### Crystals of two elements: product of resistivity and mean free path and volume per atom

For 8 crystals of two elements, the table gives the product of resistivity and mean free path and volume per atom that VASP yields at the PBEsol level.

```json
[
  {"crystal": "PdRu3", "structure": "Imm2", "resistivity × mean free path (×10⁻¹⁶ Ω m²)": 6.5, "volume per atom (Å³)": 13.6},
  {"crystal": "WMo", "structure": "Cmmm", "resistivity × mean free path (×10⁻¹⁶ Ω m²)": 7.0, "volume per atom (Å³)": 15.5},
  {"crystal": "AuGe2", "structure": "fluorite", "resistivity × mean free path (×10⁻¹⁶ Ω m²)": 8.0, "volume per atom (Å³)": 19.9},
  {"crystal": "TiAl", "structure": "CsCl type", "resistivity × mean free path (×10⁻¹⁶ Ω m²)": 8.3, "volume per atom (Å³)": 15.7},
  {"crystal": "CuW", "structure": "Pmma", "resistivity × mean free path (×10⁻¹⁶ Ω m²)": 8.3, "volume per atom (Å³)": 13.6},
  {"crystal": "InHg", "structure": "R-3m", "resistivity × mean free path (×10⁻¹⁶ Ω m²)": 8.4, "volume per atom (Å³)": 24.6},
  {"crystal": "Au3Pt", "structure": "Cu3Au type", "resistivity × mean free path (×10⁻¹⁶ Ω m²)": 9.5, "volume per atom (Å³)": 16.5},
  {"crystal": "Sr3Li", "structure": "Fm-3m", "resistivity × mean free path (×10⁻¹⁶ Ω m²)": 23.3, "volume per atom (Å³)": 45.6}
]
```

Crystals with a larger product of resistivity and mean free path mostly have a larger volume per atom as well. One exception involves TiAl and AuGe2. The product of resistivity and mean free path of TiAl is larger (8.3 ×10⁻¹⁶ Ω m² against 8.0 ×10⁻¹⁶ Ω m²), but its volume per atom is smaller (15.7 Å³ against 19.9 Å³).